Computed band gap, effective electron mass and mean nearest-neighbour distance for a set of crystals that contain nitrogen

Listed below are 9 crystals that contain nitrogen with their band gap, effective electron mass and mean nearest-neighbour distance. All values were computed with PBEsol+D3(BJ) using GPAW.

| crystal | band gap (eV) | electron mass (mₑ) | mean nearest-neighbour distance (Å) |
|---|---|---|---|
| AlGa2B3As3N3 (P-62m) | 0.45 | 0.277 | 1.8820 |
| Al5GaN6 (P31m) | 3.75 | 0.294 | 1.8910 |
| B4PN3 (P-6m2) | 0.41 | 0.092 | 1.5683 |
| GaN (wurtzite) | 1.84 | 0.160 | 1.9621 |
| Al2GaB3As3N3 (P-62m) | 0.44 | 0.260 | 1.8785 |
| Al2GaN3 (Cmc2_1) | 3.37 | 0.280 | 1.8961 |
| AlN (wurtzite) | 4.20 | 0.303 | 1.8852 |
| GaAl3N4 (P-4m2) | 3.15 | 0.368 | 1.8985 |
| ZnSiN2 (R3m) | 0.78 | 0.236 | 1.7736 |

The table shows a broad positive relation between effective electron mass and band gap: a larger effective electron mass usually accompanies a larger band gap. An exception is AlGa2B3As3N3: its effective electron mass is larger than that of GaN (0.277 mₑ against 0.160 mₑ), yet its band gap is smaller (0.45 eV against 1.84 eV). Similar effective electron mass does not imply similar band gap: AlGa2B3As3N3 and Al2GaN3 have values of effective electron mass of 0.277 mₑ and 0.280 mₑ, yet values of band gap of 0.45 eV and 3.37 eV. Crystals that contain aluminium (6 in the table) average 0.297 mₑ in effective electron mass, against 0.163 mₑ for the others. No crystal in the table exceeds GaAl3N4 in effective electron mass (0.368 mₑ), and none falls below B4PN3 (0.092 mₑ).